**Computed volume per atom and density of states near the Fermi level for crystals of space group P-6m2**

For 15 crystals of space group P-6m2, the volume per atom and density of states near the Fermi level were computed with PBEsol in VASP 6.6.1, and the results appear in the table.

```
crystal,volume per atom (Å³),DOS within 0.2 eV of the Fermi level (states/eV per atom)
PdIrRe6,14.38,0.482
Nb4N2O,12.39,0.554
TaMo3As4,16.16,0.390
Ti2VCo2Ge,13.03,1.328
CsLaTi2S6,21.14,0.284
Mn2CoPdGe2,12.95,0.745
Ga6CuIr,16.00,0.392
TaAl6W,15.36,0.608
TaCo6Mo,11.27,0.976
NiPd2RuGe2,13.64,0.558
Pd4PtGe,14.81,0.810
Ta2Nb3C5,11.34,0.791
Al7Ag,16.32,0.393
Zr2PbO3,14.35,0.550
Mg2MoP2F,16.81,0.273
```

The volume per atom ranged from 11.27 Å³ for TaCo6Mo to 21.14 Å³ for CsLaTi2S6. Where the volume per atom was larger, the density of states near the Fermi level was usually lower. One exception was Pd4PtGe compared with Nb4N2O. Its volume per atom was larger, at 14.81 Å³ versus 12.39 Å³, but its density of states near the Fermi level, at 0.810 states/eV per atom, was higher than the 0.554 states/eV per atom of Nb4N2O. The volume per atom hardly separated Ti2VCo2Ge from Mn2CoPdGe2 (13.03 Å³ against 12.95 Å³). The density of states near the Fermi level did, at 1.328 states/eV per atom against 0.745 states/eV per atom. The 3 crystals that contain cobalt had a mean volume per atom of 12.42 Å³, the rest one of 15.22 Å³. Calculations of this kind did not show whether all of these crystals could actually be made, and some of them existed only on paper.